### Calculated change in volume per atom and density of states near the Fermi level of point defects in crystals that contain rhodium

Using VASP with PBEsol, change in volume per atom and density of states near the Fermi level were computed for 12 point defects in crystals that contain rhodium, and these values make up the table below.

```
crystal   crystal structure                                           defect  change in volume (%)  DOS within 0.4 eV of the Fermi level (states/eV per atom)
RhRu                  P-3m1                                         6.25% Pt                   0.3                                                      1.175
CaRh2           cubic Laves                       Mg-doped, cell of 24 atoms                  -1.1                                                      0.991
Cu4AgRh3               P3m1                                           25% Mn                  -1.4                                                      0.843
Rh2Sn                  Pnma                                           25% In                  -0.3                                                      0.738
BaRh2As2             I4/mmm                                           25% Pt                   0.9                                                      0.701
Rh3Te2                 Cmcm                                         8.33% Br                  -0.2                                                      0.666
NbRh3            Cu3Au type                                         8.33% Pd                   0.4                                                      0.628
LiRh2As             Heusler                       Pt-doped, cell of 32 atoms                   0.8                                                      0.606
Al6Ni5Rh             P4/mmm                                         8.33% Si                  -0.7                                                      0.382
Al4RhIr              P4/mmm                       Mn-doped, cell of 24 atoms                  -0.9                                                      0.375
Al2RhRu              P4/mmm                                           25% Mn                  -0.1                                                      0.365
Cd2Rh                P4/mmm  25% Pd, −0.8% biaxial strain in the (001) plane                   0.1                                                      0.313
```

The density of states near the Fermi level ranges from 0.313 states/eV per atom for Cd2Rh with 25% Pd up to 1.175 states/eV per atom for RhRu with 6.25% Pt. Plotted against each other, density of states near the Fermi level and change in volume per atom would show no clear trend in this table. If only the 3 crystals that contain aluminium are taken, the mean density of states near the Fermi level is 0.374 states/eV per atom. Without them it is 0.740 states/eV per atom.